The table collects PET-MAD-S 1.6 results from UPET for the bulk modulus, longitudinal speed of sound, shear modulus and lattice parameter c of 7 crystals of space group F222 that contain silicon.

```
crystal,bulk modulus (GPa),longitudinal speed of sound (km/s),shear modulus (GPa),c (Å)
TiVSi2Ge2,138,6.939,109.55,8.554
TiNbSi4,147,7.994,125.80,8.598
TiTaSi2Ge2,141,5.971,106.56,8.730
TiWSi2Ge2,152,6.095,116.81,8.387
ZrTiSi2Ge2,112,6.117,78.32,8.839
HfTiSi2Ge2,117,5.562,84.47,8.803
TiNbSi2Ge2,139,6.694,106.79,8.686
```

A higher shear modulus largely goes together with a smaller lattice parameter c, though not for every pair of crystals. The tendency does not hold for TiNbSi4 and TiVSi2Ge2. With a shear modulus of 125.80 GPa, TiNbSi4 exceeds TiVSi2Ge2 (109.55 GPa) in this respect, but its lattice parameter c of 8.598 Å is larger than that of TiVSi2Ge2, which is 8.554 Å.